For 8 crystals that contain tin, the densities of states near the Fermi level were calculated with PBE+SOC using GPAW 26.7.0. The results are collected in the following table. The crystal structures used in these calculations had previously been relaxed with PBEsol. The column for mean atomic mass is computed from the formula of each crystal and is independent of the method used.

| crystal | DOS within 0.2 eV of the Fermi level (states/eV per atom) | mean atomic mass (u) |
|---|---|---|
| V3Sn (Pm-3n) | 1.475 | 67.88 |
| Ta4PtSnC4 (P3m1) | 0.567 | 108.56 |
| Pd2Pt2GeSn (Pmmm) | 0.280 | 132.39 |
| CuAg2Sn (Pmn2_1) | 0.257 | 99.50 |
| PdSn (Pnma) | 0.241 | 112.56 |
| TiSnC2 (R-3m) | 0.205 | 47.65 |
| LuCuSn (P6_3mc) | 0.153 | 119.08 |
| Ge9Sn (Imm2) | 0.027 | 77.24 |

Of the crystals in the table, V3Sn has the highest density of states near the Fermi level at 1.475 states/eV per atom, and Ge9Sn the lowest at 0.027 states/eV per atom. For the crystals listed, the density of states near the Fermi level gives no reliable indication of the mean atomic mass.